Calculated lattice parameter a and density of crystals with the cubic Laves structure

Listed are 8 crystals with the cubic Laves structure with their lattice parameter a and density, as calculated by PBE in VASP.

| crystal | a (Å) | density (g/cm³) |
|---|---|---|
| SbAs2 | 8.1172 | 6.75 |
| Ta2Cr | 7.6514 | 12.28 |
| PtTe2 | 8.6103 | 9.37 |
| Zr2Ti | 8.0944 | 5.77 |
| Pd2Os | 7.1644 | 14.56 |
| LuTa2 | 8.0657 | 13.59 |
| RhOs2 | 7.1882 | 17.28 |
| Ag2Au | 7.6684 | 12.16 |

The lattice parameter a and the density tend to move in opposite directions, a larger lattice parameter a usually being accompanied by a lower density. The tendency does not hold for PtTe2 compared with Zr2Ti. With lattice parameter a values of 8.6103 Å and 8.0944 Å, their densities are 9.37 g/cm³ and 5.77 g/cm³, so the density of PtTe2 is higher.